Defect formation energy, maximum shift of a host atom and outward shift of the neighbours for a set of point defects in crystals that contain indium

Listed here are 13 point defects in crystals that contain indium with their defect formation energy, maximum shift of a host atom and outward shift of the neighbours, calculated with PET-MAD-S 1.6 in UPET 0.3.1.

```
crystal     crystal structure                                                                         defect  defect formation energy (eV)  max. shift of a host atom (Å)  mean outward shift of neighbours (Å)
AlInSbAs                 P3m1                                                   As vacancy, cell of 35 atoms                          2.88                          2.879                                -0.583
AlIn4As4P                  Cm                              Al-on-In antisite (site 2 of 4), cell of 30 atoms                         -0.44                          0.147                                -0.145
In3Sb2As                 Imm2  As-on-Sb antisite, +2.25% biaxial strain in the (001) plane, cell of 30 atoms                         -0.14                          0.140                                -0.134
Ga2InAs3                 P3m1                                     Ga vacancy (site 1 of 2), cell of 23 atoms                          3.69                          0.229                                -0.132
GaInBAs3                 P3m1                                            Ga-on-In antisite, cell of 24 atoms                         -0.57                          0.200                                -0.123
AlGa4In3P8                 Pm                                      P vacancy (site 8 of 8), cell of 31 atoms                          3.05                          0.664                                -0.065
AlGa2InSb4                 Cm                              Al-on-Ga antisite (site 1 of 2), cell of 32 atoms                         -0.06                          0.008                                 0.003
Hf3InN4                 Pm-3m                                                   Hf vacancy, cell of 31 atoms                          1.77                          0.120                                 0.089
Al3InPN3                   Cm                              In-on-Al antisite (site 1 of 3), cell of 24 atoms                          2.02                          0.247                                 0.116
AlGaInAs3                P3m1                                            In-on-Ga antisite, cell of 24 atoms                          0.15                          0.146                                 0.118
GaIn2As2P                P3m1                             In-on-As antisite (next to 4 In), cell of 24 atoms                          2.33                          0.242                                 0.122
GaInAsN                   R3m                                            In-on-Ga antisite, cell of 28 atoms                         -0.50                          0.188                                 0.187
AlIn3SbAs3                R3m                                            Sb-on-Al antisite, cell of 32 atoms                          2.08                          0.221                                 0.193
```

No clear relation between the maximum shift of a host atom and the outward shift of the neighbours is apparent in these data. The outward shift of the neighbours ranges from -0.583 Å for the As vacancy in AlInSbAs to 0.193 Å for the Sb-on-Al antisite in AlIn3SbAs3. Crystals that contain nitrogen (3 of them) have a mean outward shift of the neighbours of 0.131 Å, compared with -0.075 Å for the others.